# Results for crystals of space group Fm-3m: effective hole mass, minimum direct gap and effective electron mass

Below are 10 crystals of space group Fm-3m. Their effective hole mass, minimum direct gap and effective electron mass come from calculations with r2SCAN, run in VASP 6.6.1. A different method, PBEsol, was used to relax the structures first.

```
crystal,hole mass (mₑ),minimum direct gap (eV),electron mass (mₑ)
Ba2TaBiS6,0.6,1.4,0.647
Cs2NaBiF6,5.7,5.8,1.472
Rb2KInF6,2.2,6.4,0.561
Cs2InBiF6,0.3,2.2,0.427
Cs2InTlH6,0.2,1.6,0.407
Cs2AgBiF6,0.8,3.9,0.738
Cs2AlInH6,0.3,1.5,0.528
Na2ScInF6,1.0,2.7,0.802
ZrSn2PbO6,0.5,2.2,0.276
Ba2ZrHfO6,1.2,3.9,0.489
```

The effective hole mass is largest for Cs2NaBiF6 (5.7 mₑ) and smallest for Cs2InTlH6 (0.2 mₑ). For most crystals here, the effective hole mass and the minimum direct gap change in the same direction. A larger effective hole mass usually comes with a larger minimum direct gap. The tendency does not hold everywhere. Take Ba2TaBiS6 and Cs2InBiF6. The effective hole mass of Ba2TaBiS6 is 0.6 mₑ and that of Cs2InBiF6 is 0.3 mₑ, so Ba2TaBiS6 has the larger effective hole mass. Even so, the minimum direct gap of Ba2TaBiS6 is smaller than that of Cs2InBiF6, 1.4 eV compared with 2.2 eV. It is worth remembering that some of these crystals exist only on paper. Calculations of this kind cannot show whether all of them can be made.